**Computed values for films with (110) faces: ionisation energy and electron affinity**

For 11 films with (110) faces I ran LDA calculations in GPAW 26.7.0. The table shows the resulting ionisation energy and electron affinity. The crystal structures come from a prior PBEsol relaxation.

\begin{tabular}{lrrrr}
\hline
crystal & crystal structure & film & ionisation energy (eV) & electron affinity (eV) \\
\hline
BaTe(110) & – & 10 Å, Ba at the surface & 4.232 & 2.8 \\
GaBi(110) & – & 9 Å, Bi at the surface & 4.292 & 4.2 \\
SnPbTe2(110) & – & 10 Å, Sn at the surface & 4.327 & 4.1 \\
SiGe(110) & zinc blende & 7.8 Å, H-capped & 4.571 & 3.3 \\
Si(110) & Ia-3 & 9.3 Å, H-capped & 4.612 & 4.2 \\
GeSe2(110) & Pa-3 & 9.6 Å & 4.753 & 4.3 \\
SnS(110) & Pnma & 7.5 Å & 5.370 & 4.4 \\
Hg2SeS(110) & Pmc2\_1 & 7.4 Å & 5.613 & 5.0 \\
AlP(110) & zinc blende & 5.8 Å & 5.619 & 5.3 \\
Hf3Sn3Te2S10(110) & – & 8 Å, Te at the surface & 5.804 & 5.5 \\
GaAgSe2(110) & I-42d & 8.4 Å & 5.866 & 4.5 \\
\hline
\end{tabular}

GaAgSe2(110) has the highest ionisation energy in the table at 5.866 eV, and BaTe(110) has the lowest ionisation energy at 4.232 eV. The electron affinity and the ionisation energy follow each other fairly well: a larger electron affinity mostly means a higher ionisation energy, with some exceptions. One case that doesn't fit is GaBi(110) compared with SiGe(110). The electron affinity of GaBi(110) is 4.2 eV and that of SiGe(110) is 3.3 eV, but the ionisation energy of GaBi(110) (4.292 eV) is lower than the 4.571 eV of SiGe(110). Averaged over the 3 crystals that contain sulfur, the ionisation energy is 5.596 eV. For the rest it is 4.784 eV.